**Crystals of space group P3m1 that contain carbon: lattice parameter a and density**

For 10 crystals of space group P3m1 that contain carbon I have computed the lattice parameter a and density with PBE+D3(BJ), using GPAW 26.7.0. The results are collected in the table below. The column of mean atomic masses stands apart from the others: its values follow from the composition alone.

| crystal | mean atomic mass (u) | a (Å) | density (g/cm³) |
|---|---|---|---|
| SiC | 20 | 3.08 | 3.218 |
| TaPC2 | 59 | 3.13 | 7.373 |
| GeSnCO | 55 | 3.23 | 6.387 |
| GePbCO | 77 | 3.33 | 7.941 |
| AlGaCO | 31 | 3.33 | 4.319 |
| GePbCS | 81 | 3.40 | 6.704 |
| TaSbC2 | 82 | 3.42 | 8.017 |
| VBiC2 | 71 | 3.46 | 7.692 |
| NbBiC2 | 81 | 3.60 | 7.976 |
| TaBiC2 | 103 | 3.61 | 10.035 |

The largest lattice parameter a in the table belongs to TaBiC2 and the smallest to SiC. There is a tendency, though not a strict one, for the mean atomic mass to increase with the lattice parameter a. Consider AlGaCO and TaPC2. The lattice parameter a is 3.33 Å for AlGaCO and 3.13 Å for TaPC2, so AlGaCO has the larger lattice parameter a. Its mean atomic mass, however, is lower: 31 u, as against 59 u. Along VBiC2 3.46 Å, NbBiC2 3.60 Å, TaBiC2 3.61 Å, with one element replaced by the next one down its group each time, the lattice parameter a increases without interruption.